### Calculated elastic constant C11, elastic constant C33, mean nearest-neighbour distance and elastic constant C13 for crystals that contain titanium

We ran PBEsol calculations in the unnamed code for 13 crystals that contain titanium, and the table gives their elastic constant C11, elastic constant C33, mean nearest-neighbour distance and elastic constant C13.

| crystal | structure | C11 (GPa) | C33 (GPa) | mean nearest-neighbour distance (Å) | C13 (GPa) |
|---|---|---|---|---|---|
| ZrTiGe | P4/nmm | 139.6 | 279 | 2.6240 | 72.1 |
| TiSi5C6 | P3m1 | 442.4 | 482 | 1.8977 | 76.0 |
| TiAl2Pt | P3m1 | 195.7 | 263 | 2.6788 | 87.1 |
| TiCrSiC3 | P3m1 | 314.3 | 341 | 1.9126 | 115.4 |
| Ti2Si3C5 | P3m1 | 366.1 | 359 | 1.9190 | 115.6 |
| TiTaC | R3m | 364.8 | 312 | 2.1163 | 119.1 |
| Ti4CN3 | I4/mmm | 623.8 | 595 | 2.0980 | 127.8 |
| TiNb3 | P4/mmm | 224.7 | 211 | 2.8118 | 131.1 |
| Ti2CuRu | P4/mmm | 285.7 | 220 | 2.6307 | 144.1 |
| Ti2Al2Cu2PdPt | P-4m2 | 269.5 | 187 | 2.6287 | 161.9 |
| TiNbAl2Ru4 | R-3m | 383.6 | 384 | 2.6103 | 164.9 |
| Ti2Al2Cu2PtRh | P-4m2 | 276.2 | 203 | 2.6146 | 168.2 |
| TiW2B6 | R-3m | 620.3 | 414 | 1.9387 | 204.6 |

In most pairs, the crystal with the higher elastic constant C11 also has the higher elastic constant C33. The tendency does not hold for Ti2Al2Cu2PtRh and ZrTiGe. The elastic constant C11 of Ti2Al2Cu2PtRh is higher, at 276.2 GPa against 139.6 GPa, but its elastic constant C33 is lower: 203 GPa against 279 GPa. Ti4CN3 tops the table in elastic constant C11 with 623.8 GPa, while ZrTiGe comes last with 139.6 GPa.

Keep in mind that these calculations say nothing about whether every crystal here can actually be made. Some exist only on paper.